Calculated electron affinity, band gap and ionisation energy for films that contain lithium

For each of 9 films that contain lithium, the following table gives the electron affinity, band gap and ionisation energy as calculated with PBE0@PBE in GPAW. Prior to computing the properties, each structure was relaxed with PBEsol.

```
crystal,crystal structure,film,electron affinity (eV),band gap (eV),ionisation energy (eV)
Li4HN(001),–,"10 Å, Li at the surface",1.039,2.563,3.6
Li4PCl(11-20),R-3m,10.5 Å,2.207,2.686,4.9
Li3Al2GaO6(100),C2/m,13.0 Å,1.818,4.906,6.7
Li3PS4(100),I-42m,13.9 Å,2.804,4.018,6.8
LiAgCl2(11-20),R-3m,5.6 Å,2.370,4.536,6.9
LiInO2(11-20),R-3m,9.5 Å,3.249,3.858,7.1
LiAlO2(11-20),R-3m,7.0 Å,1.679,5.661,7.3
LiGaS2(010),Pna2_1,7.9 Å,2.724,4.789,7.5
LiTaO3(11-20),R3c,7.7 Å,2.928,5.671,8.6
```

Across the table, the ionisation energy ranges from 3.6 eV for Li4HN(001) to 8.6 eV for LiTaO3(11-20). Crystals with a larger band gap tend to have a higher ionisation energy as well. Compared with LiInO2(11-20), Li3Al2GaO6(100) has a larger band gap (4.906 eV vs. 3.858 eV) and still a lower ionisation energy (6.7 eV vs. 7.1 eV), contrary to the trend. The 4 crystals that contain oxygen have a mean ionisation energy of 7.4 eV, compared with 5.9 eV for the rest.